Gap between filled and empty levels, outward shift of the neighbours and defect formation energy computed for point defects in crystals that contain silicon

We collect here the gap between filled and empty levels, outward shift of the neighbours and defect formation energy of 17 point defects in crystals that contain silicon. Each value was computed with r2SCAN using VASP 6.6.1.

```
crystal    crystal structure                                                      defect  gap between filled and empty levels (eV)  mean outward shift of neighbours (Å)  defect formation energy (eV)
Sr2Si                   Pnma                  Sr vacancy (3-fold site), cell of 23 atoms                                       0.0                                 0.202                         2.647
Si3Ge5                  Pmm2        Ge vacancy (next to 1 Ge and 3 Si), cell of 31 atoms                                       0.0                                −0.177                         3.894
SiC                     P3m1                   C vacancy (site 2 of 3), cell of 23 atoms                                       0.0                                 0.260                         3.337
SiGe2SnO8               Cmmm         O vacancy (next to 2 Ge and 1 Sn), cell of 23 atoms                                       2.5                                −0.174                         4.416
SiO2                   P2_13                  Si vacancy (site 1 of 2), cell of 23 atoms                                       0.0                                 0.160                        16.863
Si3Ge3N8                R-3m                         Si-on-Ge antisite, cell of 28 atoms                                       2.3                                −0.061                        −2.599
SiGe                      Cm           Ge-on-Si antisite (site 1 of 5), cell of 30 atoms                                       0.7                                 0.037                         0.045
HfSiC2                  P3m1  Si-on-C antisite (next to 1 Hf and 3 Si), cell of 32 atoms                                       0.7                                 0.260                         1.766
Si4SnC5                   Cm                   C vacancy (site 3 of 5), cell of 29 atoms                                       0.7                                −0.034                         2.090
Si5Sn                 P2_1/m                                Sn vacancy, cell of 23 atoms                                       0.0                                −0.395                         3.639
BaTiSi3O9              P-6c2                         Ti-on-Si antisite, cell of 28 atoms                                       3.7                                 0.167                        −0.062
Si5GeN8                   Cc                  Si vacancy (site 3 of 5), cell of 27 atoms                                       0.0                                 0.363                        11.769
Mg4SiSnO8              F-43m                         Sn-on-Mg antisite, cell of 28 atoms                                       1.0                                 0.162                         6.003
Si3Ge4Sn               P-43m                                Ge vacancy, cell of 31 atoms                                       0.0                                −0.430                         2.418
SiCO4                   P2_1                   O vacancy (site 3 of 4), cell of 23 atoms                                       6.0                                −0.221                         5.241
ZrSiO4                I4_1/a                         Si-on-Zr antisite, cell of 24 atoms                                       3.8                                −0.054                         6.826
Si5GeSn2               P-42m                         Sn-on-Ge antisite, cell of 32 atoms                                       0.6                                 0.141                         0.188
```

Of the crystals listed, the Si vacancy in SiO2 has the highest defect formation energy, at 16.863 eV. The lowest defect formation energy belongs to the Si-on-Ge antisite in Si3Ge3N8, at −2.599 eV. The table shows no clear relation between the defect formation energy and the gap between filled and empty levels. The defect energies assume exchange of atoms with the pure elements. The defects themselves are neutral.